The minimum direct gap and effective electron mass of 9 crystals of space group I4mm were calculated with PBE in SIESTA 5.4.2 and are listed below. Before these calculations, the structures had been relaxed with PBEsol.

| crystal | minimum direct gap (eV) | electron mass (mₑ) |
|---|---|---|
| Ca4BiSbO | 1.16 | 0.191 |
| Ba3SrZr2Pb2O12 | 0.54 | 0.208 |
| Ca4SbPO | 1.29 | 0.231 |
| Sc3AlInN5 | 0.33 | 0.248 |
| Pb5TeSe2S2 | 0.43 | 0.543 |
| BaSrTi2O6 | 1.83 | 0.583 |
| LaMgScO4 | 2.98 | 0.652 |
| LaScCdO4 | 1.78 | 0.682 |
| CaLaScO4 | 2.44 | 0.698 |

Minimum direct gap and effective electron mass mostly rise together: a larger minimum direct gap usually means a larger effective electron mass. An exception: the minimum direct gap of Ca4BiSbO is larger than that of Sc3AlInN5 (1.16 eV against 0.33 eV), but its effective electron mass is smaller (0.191 mₑ against 0.248 mₑ). LaMgScO4 has the largest minimum direct gap in the table, 2.98 eV, and Sc3AlInN5 the smallest, 0.33 eV. Of the crystals, 3 contain lanthanum. Their mean minimum direct gap is 2.40 eV, against 0.93 eV for the others.